The volume per atom, elastic constant C33 and elastic constant C12 reported here for 16 crystals of space group R3m are calculated values. They were obtained with UPET, using PET-OMat-S. No conclusion about the synthesis of all of these crystals can be drawn from calculations of this type, and some of them have been described only on paper.

```
crystal     volume per atom (Å³)  C33 (GPa)  C12 (GPa)
GaB3As2N2                   11.5      399.9        285
FeNi2Pt                     12.6      345.2        142
TaGeC2                      13.4      335.1         97
VGaGeC                      15.7      176.5         78
CrAgS2                      18.5      152.3         41
Mn2NiAuSb2                  19.8      141.8         69
KCrSeS                      22.3       83.8         25
NbCu3Se3S                   22.5       58.2         20
Mg5Zn3Se7S                  25.2       89.0         36
CaMgTeSe                    26.6       80.6         30
Al5Sb3AsP                   26.9      115.9         35
Y2ZnP2Br2                   28.1       43.5         42
Al3In2Sb4P                  30.6       92.5         31
Ge2SnPb                     31.8       79.4         26
Mg7Te5Se2                   32.3       64.3         28
InAuTe2                     34.9       33.5         43
```

Of the crystals listed, InAuTe2 has the largest volume per atom (34.9 Å³) and GaB3As2N2 the smallest volume per atom (11.5 Å³). Where the elastic constant C33 is higher, the volume per atom is mostly smaller.

One deviation from the trend is found when Al3In2Sb4P is compared with NbCu3Se3S: with a higher elastic constant C33 (92.5 GPa against 58.2 GPa), Al3In2Sb4P nevertheless has a volume per atom that is larger (30.6 Å³ against 22.5 Å³). Al5Sb3AsP and KCrSeS constitute a further exception. The elastic constant C33 of Al5Sb3AsP (115.9 GPa) is higher than that of KCrSeS (83.8 GPa), but its volume per atom (26.9 Å³) is larger than that of KCrSeS (22.3 Å³). Averaged over the 3 crystals that contain tellurium, the volume per atom is 31.3 Å³. For the other crystals, the average is 21.5 Å³.